**Mean nearest-neighbour distance, surface energy, ionisation energy and band gap for films with (010) faces that contain oxygen**

For 12 films with (010) faces that contain oxygen, the table lists mean nearest-neighbour distance, surface energy, ionisation energy and band gap as calculated at the r2SCAN level in VASP.

```json
[
  {"crystal": "HfTiO4(010)", "crystal structure": "P2_12_12", "film": "7.6 Å", "mean nearest-neighbour distance (Å)": 1.9121, "surface energy (J/m²)": 1.5, "ionisation energy (eV)": 6.8, "band gap (eV)": 3.0},
  {"crystal": "Ti2N2O(010)", "crystal structure": "Cc", "film": "10.2 Å", "mean nearest-neighbour distance (Å)": 1.8823, "surface energy (J/m²)": 1.4, "ionisation energy (eV)": 6.5, "band gap (eV)": 1.9},
  {"crystal": "GeSnO4(010)", "crystal structure": "Cmmm", "film": "10.0 Å", "mean nearest-neighbour distance (Å)": 1.9299, "surface energy (J/m²)": 1.4, "ionisation energy (eV)": 7.5, "band gap (eV)": 1.5},
  {"crystal": "HfGeO4(010)", "crystal structure": "Cmmm", "film": "13.3 Å", "mean nearest-neighbour distance (Å)": 1.9174, "surface energy (J/m²)": 1.3, "ionisation energy (eV)": 7.7, "band gap (eV)": 2.0},
  {"crystal": "Sr2PdO3(010)", "crystal structure": "Immm", "film": "7.9 Å", "mean nearest-neighbour distance (Å)": 2.1688, "surface energy (J/m²)": 1.2, "ionisation energy (eV)": 3.4, "band gap (eV)": 0.4},
  {"crystal": "ZrSiGe2O8(010)", "crystal structure": "Cmmm", "film": "9.6 Å", "mean nearest-neighbour distance (Å)": 1.8224, "surface energy (J/m²)": 1.2, "ionisation energy (eV)": 7.2, "band gap (eV)": 2.4},
  {"crystal": "Li5AlO4(010)", "crystal structure": "Pmmn", "film": "6.4 Å", "mean nearest-neighbour distance (Å)": 1.8087, "surface energy (J/m²)": 1.1, "ionisation energy (eV)": 5.0, "band gap (eV)": 3.6},
  {"crystal": "ZnCdO2(010)", "crystal structure": "Cm", "film": "6.8 Å", "mean nearest-neighbour distance (Å)": 1.9723, "surface energy (J/m²)": 1.0, "ionisation energy (eV)": 6.0, "band gap (eV)": 1.2},
  {"crystal": "TiGeO4(010)", "crystal structure": "Cmmm", "film": "6.4 Å", "mean nearest-neighbour distance (Å)": 1.8444, "surface energy (J/m²)": 0.9, "ionisation energy (eV)": 8.2, "band gap (eV)": 2.2},
  {"crystal": "Ta2O5(010)", "crystal structure": "Cmmm", "film": "19.7 Å", "mean nearest-neighbour distance (Å)": 1.9326, "surface energy (J/m²)": 0.8, "ionisation energy (eV)": 5.9, "band gap (eV)": 1.4},
  {"crystal": "NaNO2(010)", "crystal structure": "Imm2", "film": "10.8 Å", "mean nearest-neighbour distance (Å)": 1.5352, "surface energy (J/m²)": 0.4, "ionisation energy (eV)": 6.6, "band gap (eV)": 2.3},
  {"crystal": "PbSO3(010)", "crystal structure": "P2_1/m", "film": "10.8 Å", "mean nearest-neighbour distance (Å)": 1.7174, "surface energy (J/m²)": 0.4, "ionisation energy (eV)": 6.3, "band gap (eV)": 3.5}
]
```

At the top end of band gap is Li5AlO4(010) with 3.6 eV. At the bottom end is Sr2PdO3(010) with 0.4 eV. Where the mean nearest-neighbour distance is larger, the band gap tends to be smaller. HfTiO4(010) and TiGeO4(010) go against this: HfTiO4(010) has the larger mean nearest-neighbour distance of the two (1.9121 Å against 1.8444 Å), yet its band gap is larger (3.0 eV against 2.2 eV). With mean nearest-neighbour distance values of 1.9121 Å and 1.9326 Å, HfTiO4(010) and Ta2O5(010) are almost equal in this respect, yet their band gap differs clearly: 3.0 eV against 1.4 eV.